# Selected crystals of two elements: calculated Debye temperature, volume per atom, elastic constant C12 and elastic constant C11

This table contains calculated Debye temperature, volume per atom, elastic constant C12 and elastic constant C11 for 13 crystals of two elements. Method: PET-OMat-S. Code: UPET.

<table>
<tr><th>crystal</th><th>elastic Debye temperature (K)</th><th>volume per atom (Å³)</th><th>C12 (GPa)</th><th>C11 (GPa)</th></tr>
<tr><td>CdTe (rock salt)</td><td>185.8</td><td>28.9</td><td>23.3</td><td>78.9</td></tr>
<tr><td>SiO2 (P3_121)</td><td>568.1</td><td>13.3</td><td>7.2</td><td>88.8</td></tr>
<tr><td>SnBi (rock salt)</td><td>139.5</td><td>32.1</td><td>23.5</td><td>99.5</td></tr>
<tr><td>CuSn2 (fluorite)</td><td>177.4</td><td>22.9</td><td>46.3</td><td>104.4</td></tr>
<tr><td>GeSb (rock salt)</td><td>198.7</td><td>24.8</td><td>36.1</td><td>125.5</td></tr>
<tr><td>HfAg3 (P6_3/mmc)</td><td>206.1</td><td>18.9</td><td>87.7</td><td>137.9</td></tr>
<tr><td>NiCu2 (fluorite)</td><td>233.3</td><td>13.6</td><td>108.6</td><td>138.0</td></tr>
<tr><td>NaNi2 (cubic Laves)</td><td>410.5</td><td>14.1</td><td>54.7</td><td>144.0</td></tr>
<tr><td>NaPt2 (cubic Laves)</td><td>265.8</td><td>18.1</td><td>90.6</td><td>178.1</td></tr>
<tr><td>Pt7Sb (Fm-3m)</td><td>172.1</td><td>16.2</td><td>190.4</td><td>229.0</td></tr>
<tr><td>Co3Ni2 (P-3m1)</td><td>471.4</td><td>10.8</td><td>111.8</td><td>300.8</td></tr>
<tr><td>SrB6 (Pm-3m)</td><td>866.6</td><td>10.5</td><td>13.7</td><td>420.1</td></tr>
<tr><td>Mo3Si (Pm-3n)</td><td>523.6</td><td>14.7</td><td>122.3</td><td>483.0</td></tr>
</table>

Crystals with a larger volume per atom tend to have a lower Debye temperature. An exception is GeSb: its volume per atom is larger than that of Pt7Sb (24.8 Å³ against 16.2 Å³), yet its Debye temperature is higher (198.7 K against 172.1 K).

Comparison of Mo3Si with NiCu2 gives a further exception. For volume per atom, Mo3Si gives 14.7 Å³ and NiCu2 gives 13.6 Å³, so Mo3Si has the larger volume per atom. For Debye temperature, Mo3Si gives 523.6 K and NiCu2 gives 233.3 K, so the Debye temperature of Mo3Si is higher. For the 3 members that contain nickel, the mean volume per atom is 12.8 Å³. For all other members it is 20.0 Å³. The volume per atom ranges from 10.5 Å³ for SrB6 to 32.1 Å³ for SnBi.